This table covers 6 fluorine-doped crystals. For each it gives change in volume per atom, maximum gap near the Fermi level, maximum atomic spin moment and distance to the site's neighbours, as calculated with PBEsol using VASP.

```
crystal,crystal structure,defect,change in volume (%),max. gap near the Fermi level (eV),max. spin moment of an atom (μB),mean distance to neighbours (Å)
SiO2,C2,"F-doped, cell of 36 atoms",-1.662,2.561,0.1,1.86
LaB2ClO4,P-1,"F-doped, cell of 32 atoms",-0.321,3.379,0.3,1.48
LiAsO3,R-3,"F-doped, cell of 40 atoms",1.980,2.305,0.3,2.01
MnP2O6,P-31m,"F-doped, cell of 27 atoms",2.219,1.748,4.3,1.96
Si2N2O,Cmc2_1,"F-doped, cell of 30 atoms",2.326,3.848,0.1,1.88
Rb3NbO8,I-42m,"F-doped, cell of 24 atoms",5.183,2.284,0.3,2.07
```

The change in volume per atom ranges from -1.662 % for F-doped SiO2 to 5.183 % for F-doped Rb3NbO8. In general, the larger the distance to the site's neighbours, the larger the change in volume per atom. Compare F-doped LiAsO3 and F-doped Si2N2O. The distance to the site's neighbours is larger for F-doped LiAsO3 (2.01 Å) than for F-doped Si2N2O (1.88 Å). The change in volume per atom is smaller for F-doped LiAsO3 (1.980 %) than for F-doped Si2N2O (2.326 %).